The effective electron mass and minimum direct gap given below for 7 crystals that contain oxygen come from calculations with PBEsol+U in SIESTA. Each structure was first relaxed with LDA, and these calculations started from the result. The mean atomic mass is not a result of the calculations but follows directly from the formula.

| crystal | electron mass (mₑ) | minimum direct gap (eV) | mean atomic mass (u) |
|---|---|---|---|
| CaTiSeO2 (Pmm2) | 0.5 | 2.018 | 40 |
| Li2TaSbO6 (R3) | 0.7 | 3.499 | 41 |
| BaTiO3 (cubic perovskite) | 0.6 | 2.368 | 47 |
| SrTiSeO2 (Pmm2) | 0.5 | 1.617 | 49 |
| TaSbO5 (Pm) | 0.5 | 1.858 | 55 |
| NbInPb2O6 (P4/mmm) | 0.4 | 1.567 | 72 |
| InPb2SbO6 (P4/mmm) | 0.3 | 1.462 | 75 |

The effective electron mass tends to follow the minimum direct gap, being larger for most crystals whose minimum direct gap is larger. Across the table, the minimum direct gap ranges from 1.462 eV for InPb2SbO6 to 3.499 eV for Li2TaSbO6.